# Computed density and Debye temperature, crystals of space group R3m that contain sulfur

This table holds the density and Debye temperature of 8 crystals of space group R3m that contain sulfur, calculated with PBEsol in the unnamed code.

| crystal | density (g/cm³) | elastic Debye temperature (K) |
|---|---|---|
| Sn4Se7S | 5.64 | 219.16 |
| Cd3HgTe3S | 6.25 | 159.30 |
| Li3TaSe3S | 3.35 | 140.27 |
| Hg5Se4S | 7.97 | 148.33 |
| VWCS | 9.72 | 442.24 |
| In4CdSb4S | 5.53 | 195.59 |
| Hg5Te2Se2S | 7.94 | 140.76 |
| Zn2CdHgS4 | 5.39 | 244.69 |

Set side by side, the Debye temperatures and densities of these crystals show no clear pattern.